# Table of volume per atom, formation energy and elastic constant C44 for crystals that contain aluminium

This memo reports volume per atom, formation energy and elastic constant C44 for 15 crystals that contain aluminium. All values come from PET-OMat-S calculations in UPET 0.3.1.

| crystal | volume per atom (Å³) | formation energy (eV/atom) | C44 (GPa) |
|---|---|---|---|
| NbAl2Mo3N6 (P3m1) | 9.7 | -0.678 | 205 |
| Sc3Al4GaN8 (R-3m) | 9.8 | -1.308 | 128 |
| Al8Co3Ni4Rh (P4/mmm) | 12.1 | -0.673 | 122 |
| Al2Co (I4/mmm) | 12.9 | -0.408 | 125 |
| Al3RhIr2 (P4/mmm) | 13.6 | -1.000 | 120 |
| Al6CoNi3 (P3m1) | 13.8 | -0.575 | 83 |
| AlInNi2Cu2 (P3m1) | 13.9 | 0.089 | 51 |
| NbAlRhRu (P4mm) | 14.9 | -0.608 | 90 |
| Ti3Al2Mo3 (R32) | 15.8 | -0.273 | 74 |
| Al2Cu (P4/mmm) | 16.3 | -0.039 | 47 |
| MnAl2ReSn2 (P-4m2) | 18.4 | -0.016 | 51 |
| Ti2AlSn (P6_3/mmc) | 18.7 | -0.168 | 36 |
| Na2Al2SiAs (P4mm) | 21.9 | -0.213 | 17 |
| Al6GaSb2As5 (R3m) | 25.4 | -0.337 | 31 |
| Al2In3Sb4As (R3m) | 32.5 | -0.121 | 19 |

In general, where the elastic constant C44 is higher, the volume per atom is smaller. Ti3Al2Mo3 and AlInNi2Cu2 go the other way. Ti3Al2Mo3 has the higher elastic constant C44, 74 GPa against 51 GPa, and still its volume per atom is larger, 15.8 Å³ against 13.9 Å³. NbAl2Mo3N6 tops the table in elastic constant C44 with 205 GPa. Na2Al2SiAs sits at the bottom with 17 GPa. The 3 crystals that contain arsenic have a mean elastic constant C44 of 22 GPa, the others 94 GPa.